## Density, minimum direct gap and volume per atom: results for crystals of three elements

We ran PW91 calculations in SIESTA 5.4.2 for 12 crystals of three elements. The table shows the resulting density, minimum direct gap and volume per atom. The mean atomic mass is not a calculated result. It follows from the formula.

| crystal | structure | density (g/cm³) | mean atomic mass (u) | minimum direct gap (eV) | volume per atom (Å³) |
|---|---|---|---|---|---|
| Au2PbO4 | I4_1/a | 10.71 | 95.0 | 0.60 | 14.7 |
| Li2HfN2 | P-3m1 | 7.17 | 44.1 | 2.69 | 10.2 |
| ScIn3O6 | Cm | 5.96 | 48.5 | 1.50 | 13.5 |
| SrCd3F8 | Pm-3m | 5.55 | 48.1 | 3.49 | 14.4 |
| Cd4Te3Se | Cm | 5.47 | 113.9 | 0.45 | 34.6 |
| ZrGeO4 | Cmmm | 5.43 | 38.0 | 1.03 | 11.6 |
| AlGaO3 | R-3c | 5.04 | 28.9 | 2.73 | 9.5 |
| SrTiO3 | cubic perovskite | 5.01 | 36.7 | 2.20 | 12.2 |
| Ga4As3P | Cm | 4.76 | 66.8 | 0.41 | 23.3 |
| Zn2SeS | P3m1 | 4.64 | 60.4 | 1.51 | 21.6 |
| AlInAs2 | R3m | 4.52 | 72.9 | 0.34 | 26.8 |
| Si3GeO8 | P-4 | 2.69 | 23.7 | 5.01 | 14.6 |

In volume per atom, AlGaO3 sits at the bottom with 9.5 Å³. Cd4Te3Se sits at the top with 34.6 Å³. In most cases, the crystal with the larger volume per atom also has the higher mean atomic mass. Not all crystals follow this. Si3GeO8 has a larger volume per atom than Li2HfN2, 14.6 Å³ against 10.2 Å³. Its mean atomic mass, 23.7 u, is still lower than the 44.1 u of Li2HfN2. A further case is Ga4As3P against Au2PbO4. With 23.3 Å³, Ga4As3P's volume per atom is larger than the 14.7 Å³ of Au2PbO4. Even so, Ga4As3P's mean atomic mass of 66.8 u is lower than the 95.0 u of Au2PbO4. Crystals that contain oxygen (6 of them) average 12.7 Å³ in volume per atom, the rest 21.8 Å³.